### Band gaps of crystals that contain hydrogen

LDA calculations performed in GPAW provide the band gaps of the 11 crystals that contain hydrogen collected here. The calculations were performed on structures relaxed beforehand with r2SCAN+D3(BJ). Unlike the other columns, the mean atomic mass is determined by the formula alone and was not calculated.

```
crystal,structure,band gap (eV),mean atomic mass (u)
Au5HBr4,I4/mmm,0.000,130.5
H2C9S2N2Cl2,P-1,1.162,16.1
H2SeO4,P2_12_12_1,3.503,20.7
Au5HI4,I4/mmm,0.000,149.3
CaH2O2,P-3m1,4.101,14.8
H6C14SN2OF2,P-1,0.237,11.1
SnH4N2F2,C2/m,3.097,21.0
H5C9Cl,P-1,1.118,9.9
TeH2O3,P1,3.434,29.6
TeH4C9N2,C2/m,0.000,16.7
H2C3S2,P2_1/c,1.229,14.6
```

Averaged over the 4 crystals that contain oxygen, the band gap is 2.819 eV. For the remaining crystals the mean is 0.944 eV. Neither a rising nor a falling trend of the mean atomic mass with the band gap can be identified in these data.